The table lists the formation energy, band gap and lattice parameter c of 7 crystals of space group Pmmn that contain lead, calculated with PBEsol in VASP.

\begin{tabular}{lrrr}
\hline
crystal & formation energy (eV/atom) & band gap (eV) & c (Å) \\
\hline
Pb2SeS & -0.54 & 0.17 & 8.482 \\
CdPbS2 & -0.52 & 0.59 & 7.961 \\
MgPbS2 & -0.95 & 1.05 & 7.958 \\
ZnPbS2 & -0.49 & 0.31 & 7.852 \\
Au3Pb & -0.01 & 0.00 & 6.293 \\
SnPbCl2O & -1.19 & 1.58 & 5.591 \\
SnPbOF2 & -1.89 & 1.99 & 5.584 \\
\hline
\end{tabular}

The formation energy tends to be lower where the band gap is larger. CdPbS2 runs against this: its band gap is larger than that of Pb2SeS (0.59 eV against 0.17 eV), but its formation energy is higher (−0.52 eV/atom against −0.54 eV/atom).